A table of change in volume per atom, substitution energy and distance to the site's neighbours for ruthenium-doped crystals

We calculated the change in volume per atom, substitution energy and distance to the site's neighbours of 18 ruthenium-doped crystals with PBEsol. The calculations used the unnamed code. The table gives the results.

| crystal | crystal structure | defect | change in volume (%) | substitution energy (eV) | mean distance to neighbours (Å) |
|---|---|---|---|---|---|
| ZrO2 | P4_2/nmc | Ru-doped, cell of 48 atoms | 0.810 | 9.1 | 1.956 |
| TaNbO5 | Amm2 | Ru-doped, +2.4% biaxial strain in the (001) plane, cell of 28 atoms | -0.815 | 7.8 | 1.954 |
| Al2O3 | R-3c | Ru-doped, cell of 70 atoms | 0.981 | 7.1 | 2.023 |
| SrTiO3 | I4/mcm | Ru-doped, cell of 40 atoms | 0.097 | 6.8 | 1.960 |
| GaN | zinc blende | Ru-doped, cell of 32 atoms | 0.960 | 4.8 | 1.993 |
| NbN | WC type | Ru-doped, cell of 36 atoms | -0.203 | 3.7 | 2.293 |
| VMoN2 | P-6m2 | Ru-doped, cell of 32 atoms | -0.185 | 2.1 | 2.167 |
| InAs | zinc blende | Ru-doped, cell of 32 atoms | -1.573 | 2.0 | 2.357 |
| NbVAs2Cl2 | P2/m | Ru-doped, cell of 24 atoms | -2.971 | 1.3 | 2.452 |
| Fe2CoGe | F-43m | Ru-doped, cell of 32 atoms | 1.162 | 1.2 | 2.483 |
| LiLa2FeO6 | R-3 | Ru-doped, cell of 40 atoms | 1.966 | 1.1 | 1.931 |
| MoP2 | Cmc2_1 | Ru-doped, cell of 36 atoms | -0.317 | 0.8 | 2.471 |
| CuRh2Si | Heusler | Ru-doped, cell of 32 atoms | 0.019 | 0.7 | 2.511 |
| Co3Ni3Pt2 | Pmmm | Ru-doped, cell of 32 atoms | 0.846 | 0.7 | 2.581 |
| TaIrSi | Pnma | Ru-doped, cell of 24 atoms | -0.117 | 0.4 | 2.387 |
| Ir5Sn7 | I4mm | Ru-doped, cell of 36 atoms | -0.222 | 0.3 | 2.721 |
| Ir3W | P6_3/mmc | Ru-doped, cell of 24 atoms | -0.214 | 0.0 | 2.713 |
| ZrV2 | cubic Laves | Ru-doped, cell of 24 atoms | 0.219 | -2.0 | 2.560 |

For substitution energy, Ru-doped ZrO2 stands at the top with 9.1 eV. Ru-doped ZrV2 stands at the bottom with -2.0 eV. In most cases, a higher substitution energy goes with a smaller distance to the site's neighbours. An exception is Ru-doped Al2O3. Its substitution energy of 7.1 eV is higher than the 1.1 eV of Ru-doped LiLa2FeO6. Its distance to the site's neighbours of 2.023 Å is larger than the 1.931 Å of Ru-doped LiLa2FeO6. The 5 crystals that contain oxygen have a mean substitution energy of 6.4 eV. The others have a mean of 1.2 eV. Defect energies are for neutral defects, with atoms exchanged with the pure elements.